**Crystals that contain nitrogen: density of states near the Fermi level and formation energy**

Below are 6 crystals that contain nitrogen with their density of states near the Fermi level and formation energy. I computed every value in GPAW at the PBE level.

```
crystal,DOS within 0.2 eV of the Fermi level (states/eV per atom),formation energy (eV/atom)
TaWCN (Cm),0.096,-0.5908
Ta2NbCN2 (Amm2),0.239,-0.8944
ZrHfN2 (P-6m2),0.281,-1.6861
HfTiCN (R3m),0.308,-1.3211
Zr2RuN3 (P-3m1),0.348,-1.0268
Ta2WN3 (P-6),0.395,-0.7325
```

Of all the crystals here, TaWCN has the highest formation energy (-0.5908 eV/atom) and ZrHfN2 the lowest formation energy (-1.6861 eV/atom). Knowing the density of states near the Fermi level of a crystal in this table tells little about its formation energy. Averaged over the 3 crystals that contain tantalum, the formation energy is -0.7392 eV/atom. For the rest it is -1.3447 eV/atom.